Below you'll find effective electron mass, transverse speed of sound, shear modulus and Poisson's ratio for 13 crystals that contain strontium. These are calculated values (PBEsol, run in VASP).

| crystal | electron mass (mₑ) | transverse speed of sound (km/s) | shear modulus (GPa) | Poisson's ratio |
|---|---|---|---|---|
| Sr2NbAlO6 (P4/mmm) | 0.824 | 4.59 | 114.4 | 0.2343 |
| Sr6TiO8 (Fm-3m) | 1.067 | 3.61 | 61.0 | 0.2414 |
| SrMgS2 (R-3m) | 0.419 | 3.28 | 36.2 | 0.2612 |
| Sr3SeO2 (P-3m1) | 0.444 | 2.91 | 42.4 | 0.2486 |
| SrLiAs (P-6m2) | 0.791 | 2.69 | 28.9 | 0.2144 |
| SrCaCd4P4 (C2/m) | 0.098 | 2.68 | 37.3 | 0.2500 |
| Sr2PCl (R-3m) | 0.441 | 2.46 | 20.9 | 0.2438 |
| Sr2H2BrCl (P4mm) | 0.522 | 2.37 | 22.8 | 0.2587 |
| SrPb3S4 (Pm-3m) | 0.125 | 2.16 | 31.4 | 0.2726 |
| BaSrCu4O4 (I-4m2) | 0.362 | 2.05 | 24.8 | 0.3594 |
| KSr2AsI2 (P-6m2) | 0.219 | 1.81 | 13.3 | 0.2636 |
| RbSr2AsI2 (P-6m2) | 0.220 | 1.75 | 13.1 | 0.2634 |
| CsSrBr2Cl (Pm) | 0.371 | 1.38 | 6.6 | 0.3293 |

Of all the crystals listed, Sr6TiO8 has the largest effective electron mass and SrCaCd4P4 the smallest effective electron mass: 1.067 mₑ and 0.098 mₑ, respectively. The Poisson's ratio and the effective electron mass tend to move in opposite directions here. Where the Poisson's ratio is higher, the effective electron mass is usually smaller. CsSrBr2Cl doesn't fit that tendency. Its Poisson's ratio is higher than that of SrCaCd4P4 (0.3293 against 0.2500), yet its effective electron mass is larger (0.371 mₑ against 0.098 mₑ). Sr6TiO8 and Sr2PCl are practically tied on Poisson's ratio (0.2414 vs. 0.2438), while the effective electron mass differs clearly (1.067 mₑ vs. 0.441 mₑ). The 4 crystals that contain oxygen have a mean effective electron mass of 0.674 mₑ. The rest come to 0.356 mₑ.